**Comparing density of states near the Fermi level and Fermi velocity across crystals of two elements**

For 6 crystals of two elements, we compute the density of states near the Fermi level and Fermi velocity with revPBE+SOC, using FLEUR MaX-R8.1, and collect the results in the table below. We first relax all structures with PBEsol and then carry out the calculations on them. Unlike the other columns, the mean atomic mass is not a calculated result but follows from the formula.

```json
[
  {"crystal": "ZrRu (CsCl type)", "mean atomic mass (u)": 96, "DOS within 0.2 eV of the Fermi level (states/eV per atom)": 0.3, "mean Fermi velocity (×10⁵ m/s)": 6.519},
  {"crystal": "HfRu (CsCl type)", "mean atomic mass (u)": 140, "DOS within 0.2 eV of the Fermi level (states/eV per atom)": 0.2, "mean Fermi velocity (×10⁵ m/s)": 6.678},
  {"crystal": "ScRu (CsCl type)", "mean atomic mass (u)": 73, "DOS within 0.2 eV of the Fermi level (states/eV per atom)": 0.9, "mean Fermi velocity (×10⁵ m/s)": 5.284},
  {"crystal": "PtPb (NiAs type)", "mean atomic mass (u)": 201, "DOS within 0.2 eV of the Fermi level (states/eV per atom)": 0.5, "mean Fermi velocity (×10⁵ m/s)": 7.747},
  {"crystal": "PtBi (NiAs type)", "mean atomic mass (u)": 202, "DOS within 0.2 eV of the Fermi level (states/eV per atom)": 0.5, "mean Fermi velocity (×10⁵ m/s)": 8.160},
  {"crystal": "PtSn (NiAs type)", "mean atomic mass (u)": 157, "DOS within 0.2 eV of the Fermi level (states/eV per atom)": 0.4, "mean Fermi velocity (×10⁵ m/s)": 9.608}
]
```

At 0.9 states/eV per atom, the density of states near the Fermi level of ScRu is the highest density of states near the Fermi level in the table. The lowest density of states near the Fermi level belongs to HfRu, with 0.2 states/eV per atom. In this table, the Fermi velocity and the density of states near the Fermi level show no clear relation.